This table gives density and volume per atom for 10 crystals that contain germanium. The values are not measured. They were calculated with PBE, using CP2K. The mean atomic mass in the table is not a result of the calculations. It follows directly from the chemical formula.

```
crystal              mean atomic mass (u)  density (g/cm³)  volume per atom (Å³)
W2Si3Ge (Amm2)                         87           10.310                 14.08
Ge2TeS (P4/mmm)                        76            5.243                 24.14
Ge15C (Amm2)                           69            5.119                 22.33
La2Ni4Si3Ge (Amm2)                     67            6.583                 16.89
Fe3Ge (P6_3/mmc)                       60            8.159                 12.22
Mo2Si3Ge (Amm2)                        58            6.859                 14.07
Ti2Ni2SiGe (Pmn2_1)                    52            6.370                 13.64
Hf2TiGeO8 (P1)                         50            7.721                 10.85
W2SiGeO8 (Pmmm)                        50            7.973                 10.35
Si6GeC (Pm)                            32            2.932                 17.92
```

In general, the density is lower where the volume per atom is larger, although there are exceptions. Compare W2Si3Ge and Hf2TiGeO8. W2Si3Ge has the larger volume per atom, 14.08 Å³ against 10.85 Å³. Its density, however, is higher: 10.310 g/cm³ against 7.721 g/cm³. Why is W2Si3Ge denser than Hf2TiGeO8? Its atoms are heavier on average, with a mean atomic mass of 87 u compared with 50 u. Since density is the mean atomic mass divided by the volume per atom, this outweighs the larger volume per atom of W2Si3Ge. Likewise, Ge2TeS does not follow the tendency when set against Si6GeC. With 24.14 Å³, Ge2TeS has the larger volume per atom, while Si6GeC has 17.92 Å³. The density of Ge2TeS, however, is higher: 5.243 g/cm³, where Si6GeC has 2.932 g/cm³. At first it may seem odd that Ge2TeS has the larger volume per atom but the higher density. Density, however, is the mean atomic mass divided by the volume per atom. The mean atomic mass of Ge2TeS is 76 u, against 32 u for Si6GeC, and this difference in mass is large enough to decide the comparison.